## Point defects in crystals that contain titanium: gap between filled and empty levels and distance to the site's neighbours

Listed here are 9 point defects in crystals that contain titanium together with their gap between filled and empty levels and distance to the site's neighbours, each obtained from an HSE06 calculation in the unnamed plane-wave code.

| crystal | crystal structure | defect | gap between filled and empty levels (eV) | mean distance to neighbours (Å) |
|---|---|---|---|---|
| TiZnO3 | R-3 | Hg-doped, cell of 40 atoms | 4.5 | 2.3186 |
| BaTiO3 | R3m | 7.14% Si | 4.1 | 2.0330 |
| CaTiGeO5 | C2/c | Pb-doped, cell of 32 atoms | 3.6 | 2.0122 |
| Sr2TiO4 | I4/mmm | Se-doped, cell of 35 atoms | 2.8 | 2.4076 |
| TiO2 | rutile | 25% La | 2.6 | 2.4200 |
| SrTiO3 | I4/mcm | Si-doped, cell of 40 atoms | 1.5 | 2.3467 |
| PbTiO3 | P4mm | Si-doped, cell of 30 atoms | 0.9 | 2.4181 |
| Ti4AlN3 | P6_3/mmc | 25% In | 0.0 | 2.9695 |
| TiFe4Si3 | P4/mmm | Sb-doped, cell of 32 atoms | 0.0 | 2.4472 |

In general, the distance to the site's neighbours tends to be smaller where the gap between filled and empty levels is larger, though not in every case. For Hg-doped TiZnO3 (gap between filled and empty levels 4.5 eV, distance to the site's neighbours 2.3186 Å) and Pb-doped CaTiGeO5 (gap between filled and empty levels 3.6 eV, distance to the site's neighbours 2.0122 Å), the tendency fails: the larger gap between filled and empty levels belongs to Hg-doped TiZnO3, yet its distance to the site's neighbours is larger. The distance to the site's neighbours is largest for Ti4AlN3 with 25% In and smallest for Pb-doped CaTiGeO5, with values of 2.9695 Å and 2.0122 Å.